Table 1 gives calculated values of minimum direct gap and mean nearest-neighbour distance for 10 crystals of space group P1. The calculations used r2SCAN and were run in the unnamed plane-wave code. Unlike the other columns, the mean atomic mass comes from the formula alone.

```
crystal         minimum direct gap (eV)  mean atomic mass (u)  mean nearest-neighbour distance (Å)
Zn2HgTe3                          0.641                119.02                               2.6787
Zn2HgSe3                          0.899                 94.71                               2.4748
ScAlGa4In2Se12                    1.067                 76.41                               2.4985
ScAlGa4In2S12                     1.343                 48.26                               2.3659
Zn2HgS3                           1.435                 71.25                               2.3562
SiGeSnO6                          3.833                 35.05                               1.6953
YInSiGeO7                         4.013                 37.86                               1.7683
Si9Ge3N16                         4.620                 24.81                               1.7381
ZrHf3O8                           4.901                 62.89                               2.0621
Si3GeO8                           5.840                 23.74                               1.6246
```

Of the crystals listed, Si3GeO8 has the largest minimum direct gap, at 5.840 eV. The smallest minimum direct gap belongs to Zn2HgTe3, at 0.641 eV. Where the minimum direct gap is larger, the mean nearest-neighbour distance is usually smaller. The trend does not hold for ZrHf3O8 relative to SiGeSnO6. The minimum direct gap is larger for ZrHf3O8 (4.901 eV) than for SiGeSnO6 (3.833 eV). The mean nearest-neighbour distance of ZrHf3O8 (2.0621 Å) is nonetheless larger than that of SiGeSnO6 (1.6953 Å). The 4 crystals that contain oxygen have a mean minimum direct gap of 4.647 eV. The remaining crystals average 1.667 eV.